Results for crystals of space group Fdd2: volume per atom, band gap and formation energy

The table lists 16 crystals of space group Fdd2 with their volume per atom, band gap and formation energy. All values were calculated with PBEsol in VASP.

<table>
<tr><th>crystal</th><th>volume per atom (Å³)</th><th>band gap (eV)</th><th>formation energy (eV/atom)</th></tr>
<tr><td>P2O5</td><td>12.88</td><td>5.39</td><td>−2.0516</td></tr>
<tr><td>Nb2Te2O9</td><td>13.94</td><td>2.81</td><td>−1.9528</td></tr>
<tr><td>Ta2Te2O9</td><td>13.83</td><td>2.75</td><td>−2.0100</td></tr>
<tr><td>Sc2O3</td><td>10.98</td><td>2.56</td><td>−3.5226</td></tr>
<tr><td>V2Te2O9</td><td>12.82</td><td>2.09</td><td>−1.7759</td></tr>
<tr><td>ZrP2S6</td><td>27.47</td><td>2.02</td><td>−0.6898</td></tr>
<tr><td>Cs2Te</td><td>53.52</td><td>1.87</td><td>−0.9720</td></tr>
<tr><td>NbVN2</td><td>9.57</td><td>0.00</td><td>−1.3339</td></tr>
<tr><td>Ca2AlPd2</td><td>21.41</td><td>0.00</td><td>−0.7302</td></tr>
<tr><td>Sr3Bi4</td><td>35.36</td><td>0.00</td><td>−0.7402</td></tr>
<tr><td>TiAl4W</td><td>18.34</td><td>0.00</td><td>0.0344</td></tr>
<tr><td>Nb4AsP3</td><td>15.93</td><td>0.00</td><td>−1.0073</td></tr>
<tr><td>CaSbBr</td><td>30.04</td><td>0.00</td><td>−0.8881</td></tr>
<tr><td>Ca2Pd2Ge</td><td>20.97</td><td>0.00</td><td>−0.7848</td></tr>
<tr><td>ZrHfN2</td><td>11.57</td><td>0.00</td><td>−1.9373</td></tr>
<tr><td>Ba2AlPd2</td><td>25.96</td><td>0.00</td><td>−0.5700</td></tr>
</table>

- The largest volume per atom belongs to Cs2Te, at 53.52 Å³. The smallest belongs to NbVN2, at 9.57 Å³.
- In general, a larger volume per atom goes with a higher formation energy.
- Cs2Te and TiAl4W go against this. Cs2Te has a larger volume per atom (53.52 Å³ against 18.34 Å³), yet its formation energy is lower (−0.9720 eV/atom against 0.0344 eV/atom).
- P2O5 and NbVN2 form one more exception. The volume per atom is larger for P2O5 (12.88 Å³) than for NbVN2 (9.57 Å³). The formation energy, however, is lower for P2O5. It is −2.0516 eV/atom, compared with −1.3339 eV/atom for NbVN2.